**Sulfur vacancies: outward shift of the neighbours, maximum shift of a host atom, gap between filled and empty levels and defect formation energy**

VASP was used with PBEsol to calculate outward shift of the neighbours, maximum shift of a host atom, gap between filled and empty levels and defect formation energy. The calculations cover 13 sulfur vacancies. The table below gives the results.

| crystal | crystal structure | defect | mean outward shift of neighbours (Å) | max. shift of a host atom (Å) | gap between filled and empty levels (eV) | defect formation energy (eV) |
|---|---|---|---|---|---|---|
| MgZn3HgS5 | R3m | S vacancy (next to 3 Hg and 1 Zn), cell of 29 atoms | -0.4 | 0.589 | 1.66 | 1.0 |
| CdS | R3m | S vacancy, −0.75% biaxial strain in the (111) plane, cell of 31 atoms | -0.3 | 0.575 | 1.75 | 1.4 |
| Cd2TeS | P3m1 | S vacancy, −0.75% biaxial strain in the (0001) plane, cell of 35 atoms | -0.3 | 1.039 | 0.45 | 2.6 |
| MgZn3S4 | P3m1 | S vacancy (site 1 of 4), cell of 31 atoms | -0.2 | 0.640 | 1.67 | 3.7 |
| SnPb3S4 | Cmmm | S vacancy (next to 5 Pb and 1 Sn), cell of 31 atoms | -0.1 | 0.189 | 0.00 | 2.0 |
| PdPt3S4 | Fmmm | S vacancy, cell of 23 atoms | -0.1 | 0.152 | 0.21 | 3.5 |
| Ti2SO | Imm2 | S vacancy, cell of 31 atoms | -0.1 | 0.156 | 0.02 | 3.9 |
| Pb2SeS | P4/mmm | S vacancy, cell of 31 atoms | -0.1 | 0.448 | 0.00 | 2.1 |
| ZnIn2S4 | spinel | S vacancy, cell of 27 atoms | 0.0 | 1.179 | 0.60 | 2.6 |
| AlInS3 | P6_3/mmc | S vacancy (4-fold site), cell of 29 atoms | 0.0 | 0.988 | 1.00 | 1.9 |
| SnS2 | – | S vacancy, sheet, cell of 35 atoms | 0.1 | 0.565 | 0.67 | 1.1 |
| LiSbS3 | R3c | S vacancy, cell of 29 atoms | 0.1 | 0.482 | 0.26 | 0.0 |
| HfSnS4 | Imma | S vacancy (next to 1 Hf and 2 Sn), cell of 23 atoms | 0.1 | 0.480 | 0.23 | 1.2 |

The 3 crystals that contain zinc have a mean gap between filled and empty levels of 1.31 eV. The other crystals have a mean gap between filled and empty levels of 0.46 eV. In this table, a larger gap between filled and empty levels tends to go with a larger maximum shift of a host atom. The tendency has exceptions. The tendency does not hold for every pair. For the S vacancy in CdS, the gap between filled and empty levels is larger than for the S vacancy in ZnIn2S4 (1.75 eV and 0.60 eV), but the maximum shift of a host atom is smaller (0.575 Å and 1.179 Å).